We report the work function and maximum atomic spin moment of 6 films with (110) faces that contain nickel. All values were obtained from PBE calculations performed with CP2K. The crystal structures were relaxed beforehand with PBEsol.

```
crystal           crystal structure                    film  work function (eV)  max. spin moment of an atom (μB)
NiCu(110)                    P4/mmm                   3.5 Å               4.893                              0.75
NiPd(110)                    P4/mmm                   3.8 Å               4.782                              0.89
FeNi(110)                    P4/mmm                   7.0 Å               4.282                              3.11
Fe2NiPt(110)                   Pmmm                   4.2 Å               4.852                              3.13
VNiSi(110)             half-Heusler                   9.6 Å               4.715                              0.00
Hf3V2Ni5Si5(110)                  –  10 Å, V at the surface               4.644                              1.57
```

The work function ranges from 4.282 eV for FeNi(110) to 4.893 eV for NiCu(110). The maximum atomic spin moment and the work function do not appear to be correlated in any systematic way for these crystals.